**Computed change in volume per atom and distance to the site's neighbours of selected silver-doped crystals**

The following table gives calculated change in volume per atom and distance to the site's neighbours for 17 silver-doped crystals. The calculations used PBEsol and were carried out with Quantum ESPRESSO.

```
crystal    crystal structure                      defect  change in volume (%)  mean distance to neighbours (Å)
ZnCdO2                   R3m  Ag-doped, cell of 28 atoms                 -0.80                           2.1858
CsCdF3      cubic perovskite  Ag-doped, cell of 35 atoms                 -0.30                           2.2402
SrCdF4                  R-3m  Ag-doped, cell of 24 atoms                 -0.91                           2.4056
Cd3HgS4                P-43m  Ag-doped, cell of 32 atoms                 -0.78                           2.4693
VMn                CsCl type  Ag-doped, cell of 32 atoms                  1.17                           2.5707
Al2Cu           antifluorite  Ag-doped, cell of 24 atoms                  2.14                           2.5836
Cd4Te2SeS                R3m  Ag-doped, cell of 32 atoms                 -0.86                           2.6301
IrRu                    R-3m  Ag-doped, cell of 32 atoms                  0.64                           2.7373
W                        bcc  Ag-doped, cell of 32 atoms                  0.20                           2.7747
Ta3Ru                 P4/mmm  Ag-doped, cell of 32 atoms                  0.75                           2.7876
SrTiO3      cubic perovskite  Ag-doped, cell of 40 atoms                 -0.31                           2.7933
LiHg               CsCl type  Ag-doped, cell of 32 atoms                 -1.05                           2.7938
AuPd                    R-3m  Ag-doped, cell of 32 atoms                 -0.12                           2.8081
InPt3             Cu3Au type  Ag-doped, cell of 32 atoms                 -0.43                           2.8135
Ti3Au                  Pm-3n  Ag-doped, cell of 32 atoms                  0.21                           2.8327
Ti3In               P6_3/mmc  Ag-doped, cell of 24 atoms                 -0.82                           2.8984
In                       fcc  Ag-doped, cell of 27 atoms                 -1.35                           3.2201
```

The distance to the site's neighbours ranges from 2.1858 Å for Ag-doped ZnCdO2 to 3.2201 Å for Ag-doped In. The change in volume per atom does not follow the distance to the site's neighbours in any evident way within this set. Ag-doped Ta3Ru and Ag-doped LiHg have nearly the same distance to the site's neighbours (2.7876 Å and 2.7938 Å) but clearly different values of the change in volume per atom (0.75 % and -1.05 %). Of the crystals listed, 5 contain cadmium. Their mean distance to the site's neighbours is 2.3862 Å, against 2.8011 Å for the remainder.